Results for films with (110) faces that contain oxygen: band gap, electron affinity and ionisation energy

This table holds band gap, electron affinity and ionisation energy of 10 films with (110) faces that contain oxygen, all worked out by calculation in GPAW 26.7.0 with PBE0@PBE. Crystal structures were relaxed with PBEsol before these calculations.

| crystal | crystal structure | film | band gap (eV) | electron affinity (eV) | ionisation energy (eV) |
|---|---|---|---|---|---|
| Mg2ZnCdO4(110) | P4mm | 11.0 Å | 3.22 | 2.974 | 6.198 |
| MgO(110) | rock salt | 4.5 Å | 3.60 | 2.529 | 6.131 |
| Mg2CdO3(110) | I4/mmm | 8.9 Å | 3.61 | 2.540 | 6.148 |
| BaSrO2(110) | P4/mmm | 10.7 Å | 3.93 | 0.684 | 4.616 |
| Cd2As2O7(110) | – | 11 Å, O at the surface | 4.48 | 4.497 | 8.975 |
| Ta2O5(110) | Cmmm | 11.0 Å | 4.87 | 3.244 | 8.114 |
| SnSiO4(110) | C222_1 | 15.3 Å | 5.10 | 4.955 | 10.058 |
| SiGeO4(110) | I4_1md | 8.6 Å | 5.66 | 4.569 | 10.229 |
| MgWO4(110) | I4_1/amd | 4.8 Å | 5.96 | 3.002 | 8.967 |
| SiCO4(110) | C222_1 | 4.4 Å | 9.08 | 1.293 | 10.374 |

The band gap ranges from 3.22 eV for Mg2ZnCdO4(110) to 9.08 eV for SiCO4(110). The ionisation energy and the band gap broadly rise together in this table. Not every pair follows the tendency. Mg2ZnCdO4(110) has a higher ionisation energy than BaSrO2(110) (6.198 eV and 4.616 eV), but its band gap is smaller (3.22 eV and 3.93 eV). SnSiO4(110) and MgWO4(110) give one more counter-example. With the higher ionisation energy of the two, 10.058 eV against 8.967 eV, SnSiO4(110) still has the smaller band gap: 5.10 eV against 5.96 eV.